### Values of mean nearest-neighbour distance and surface energy for films with (100) faces that contain tin

The following table covers 16 films with (100) faces that contain tin. It shows their calculated mean nearest-neighbour distance and surface energy, obtained with PET-OMAD-S in UPET 0.3.1.

<table>
<tr><th>crystal</th><th>crystal structure</th><th>film</th><th>mean nearest-neighbour distance (Å)</th><th>surface energy (J/m²)</th></tr>
<tr><td>SnSiO4(100)</td><td>P-42_1m</td><td>6.8 Å</td><td>1.7911</td><td>1.07</td></tr>
<tr><td>Rh2Sn(100)</td><td>Pnma</td><td>8.3 Å</td><td>2.5833</td><td>1.72</td></tr>
<tr><td>Cu2AuPdSn2(100)</td><td>I4mm</td><td>6.0 Å</td><td>2.6026</td><td>1.03</td></tr>
<tr><td>SnP(100)</td><td>I4mm</td><td>7.6 Å</td><td>2.6078</td><td>0.75</td></tr>
<tr><td>SrSnP(100)</td><td>P4/nmm</td><td>6.5 Å</td><td>2.6150</td><td>0.72</td></tr>
<tr><td>Cu2AgSn2(100)</td><td>C2/m</td><td>11.6 Å</td><td>2.6761</td><td>0.81</td></tr>
<tr><td>La2SnS5(100)</td><td>Pbam</td><td>4.0 Å</td><td>2.6894</td><td>0.31</td></tr>
<tr><td>WGeSn(100)</td><td>C2/m</td><td>4.3 Å</td><td>2.7316</td><td>1.22</td></tr>
<tr><td>Ag2PdSn(100)</td><td>Pmmn</td><td>9.4 Å</td><td>2.7539</td><td>0.90</td></tr>
<tr><td>CuAuSn4Bi4(100)</td><td>C2</td><td>13.2 Å</td><td>2.7663</td><td>0.45</td></tr>
<tr><td>Sn4PbSe5(100)</td><td>I4/mmm</td><td>8.5 Å</td><td>2.7975</td><td>0.30</td></tr>
<tr><td>Ag3Sn(100)</td><td>Pmmn</td><td>4.8 Å</td><td>2.8981</td><td>0.75</td></tr>
<tr><td>Li2Sn5(100)</td><td>P4/mbm</td><td>5.1 Å</td><td>2.9054</td><td>0.44</td></tr>
<tr><td>SnSb(100)</td><td>Pmna</td><td>6.0 Å</td><td>2.9086</td><td>0.28</td></tr>
<tr><td>Tl2SnPbTe4(100)</td><td>C2/m</td><td>22.2 Å</td><td>3.0788</td><td>0.33</td></tr>
<tr><td>Sn(100)</td><td>I4/mmm</td><td>9.9 Å</td><td>3.1639</td><td>0.51</td></tr>
</table>

Most crystals with a larger mean nearest-neighbour distance have a lower surface energy. This is a tendency, not a strict rule. The tendency does not hold everywhere. Take Ag3Sn(100) and La2SnS5(100). The mean nearest-neighbour distance of Ag3Sn(100) is 2.8981 Å and that of La2SnS5(100) is 2.6894 Å, so Ag3Sn(100) has the larger mean nearest-neighbour distance. Even so, the surface energy of Ag3Sn(100) is higher than that of La2SnS5(100), 0.75 J/m² compared with 0.31 J/m².